**Calculated band gap and bulk modulus of crystals that contain aluminium**

Here we report calculated band gap and bulk modulus for 6 crystals that contain aluminium. All values come from LDA calculations run in GPAW 26.7.0.

| crystal | structure | band gap (eV) | bulk modulus (GPa) |
|---|---|---|---|
| AlTlSe2 | I4/mcm | 0.15 | 39.2 |
| AlIr | CsCl type | 0.00 | 259.7 |
| AlRh | CsCl type | 0.00 | 221.6 |
| NbAlPb2O6 | Fm-3m | 2.48 | 199.8 |
| AlCo | CsCl type | 0.00 | 208.9 |
| AlAs | Pa-3 | 0.37 | 75.2 |

Crystals with a larger band gap mostly show a lower bulk modulus, although not every pair need follow this. Compare NbAlPb2O6 and AlTlSe2. NbAlPb2O6 has the larger band gap, 2.48 eV against 0.15 eV, yet the bulk modulus of NbAlPb2O6, at 199.8 GPa, is higher than the 39.2 GPa of AlTlSe2.

For AlCo 208.9 GPa, AlRh 221.6 GPa, AlIr 259.7 GPa, which differ only in one element taken further down the same group, each step brings an increase in the bulk modulus. AlIr has the highest bulk modulus in the table, at 259.7 GPa, and AlTlSe2 has the lowest bulk modulus, at 39.2 GPa.